**Computed change in volume per atom, gap between filled and empty levels and distance to the site's neighbours for point defects in crystals that contain sulfur**

This table covers 8 point defects in crystals that contain sulfur. Its columns give the change in volume per atom, gap between filled and empty levels and distance to the site's neighbours, computed with SG4 using VASP.

```
crystal,crystal structure,defect,change in volume (%),gap between filled and empty levels (eV),mean distance to neighbours (Å)
CdAg2SnSeS3,Cm,8.33% Cl,1.242,0.0,2.77
PtS,P4_2/mmc,"C-doped, cell of 32 atoms",-2.769,0.0,2.03
CdAg2SnSe2S2,Fmm2,"As-doped, cell of 32 atoms",0.378,0.0,2.56
Cu2HgSnS4,I-42m,"Al-doped, cell of 32 atoms",-1.866,0.0,2.27
ZnS,P6_3mc,6.25% Sn,3.188,0.8,2.68
CdCu2SiS4,Pmn2_1,"Ge-doped, cell of 32 atoms",0.833,0.9,2.24
BaLaAlS4,P2_1/m,"Sc-doped, cell of 28 atoms",-1.542,1.6,2.66
Mg2AlAgS4,I-42m,"Zn-doped, cell of 40 atoms",-0.794,2.3,2.34
```

Does the change in volume per atom follow the gap between filled and empty levels? In this table, not in any clear way.